Calculated mean nearest-neighbour distance and elastic constant C12 of crystals with the zinc-blende structure

For 16 crystals with the zinc-blende structure, the table gives the mean nearest-neighbour distance and elastic constant C12 as calculated with RPBE in SIESTA 5.4.2.

| crystal | mean nearest-neighbour distance (Å) | C12 (GPa) |
|---|---|---|
| WC | 2.0445 | 234 |
| ZnTe | 2.7070 | 34 |
| SiGe | 2.4575 | 44 |
| TaGe | 2.5540 | 89 |
| ZrC | 2.2160 | 134 |
| HgSe | 2.7172 | 42 |
| TiC | 2.0610 | 147 |
| ZnSe | 2.5158 | 49 |
| CdS | 2.6105 | 39 |
| GaAs | 2.5373 | 41 |
| MgSe | 2.6372 | 38 |
| HgTe | 2.8790 | 34 |
| MgTe | 2.8563 | 28 |
| GeSn | 2.7381 | 28 |
| CdTe | 2.9251 | 24 |
| SnC | 2.2321 | 73 |

The mean nearest-neighbour distance is largest for CdTe (2.9251 Å) and smallest for WC (2.0445 Å). A larger mean nearest-neighbour distance mostly goes with a lower elastic constant C12. One exception is TaGe, whose mean nearest-neighbour distance (2.5540 Å) is larger than that of SiGe (2.4575 Å) while its elastic constant C12 (89 GPa) is higher than that of SiGe (44 GPa). Going down the group in ZnTe 2.7070 Å, CdTe 2.9251 Å, HgTe 2.8790 Å, with only one element replaced, the mean nearest-neighbour distance shows no consistent direction. A pair with similar mean nearest-neighbour distance but clearly different elastic constant C12 is WC (2.0445 Å, 234 GPa) and TiC (2.0610 Å, 147 GPa).